We calculated the densities of 10 crystals of space group Pm-3n with PBEsol, using VASP. The results are listed below. The column for mean atomic mass comes from the formula, not from the calculations.

| crystal | density (g/cm³) | mean atomic mass (u) |
|---|---|---|
| Au | 18.6 | 196.97 |
| Y | 4.6 | 88.91 |
| Zn | 7.6 | 65.38 |
| Fe | 8.5 | 55.84 |
| Mn | 8.8 | 54.94 |
| Ti | 4.8 | 47.87 |
| Ca | 1.6 | 40.08 |
| K | 0.9 | 39.10 |
| C | 2.9 | 12.01 |
| B | 2.9 | 10.81 |

The mean atomic mass and the density tend to rise together: a higher mean atomic mass usually comes with a higher density. The tendency does not hold for Y and Mn. Although Y has a higher mean atomic mass (88.91 u against 54.94 u), its density of 4.6 g/cm³ is lower than the 8.8 g/cm³ of Mn. Although its atoms are heavier, Y is the less dense of the two. Its atoms take up more room, 31.8 Å³ per atom against 10.4 Å³ for Mn. The density ranges from 0.9 g/cm³ for K to 18.6 g/cm³ for Au.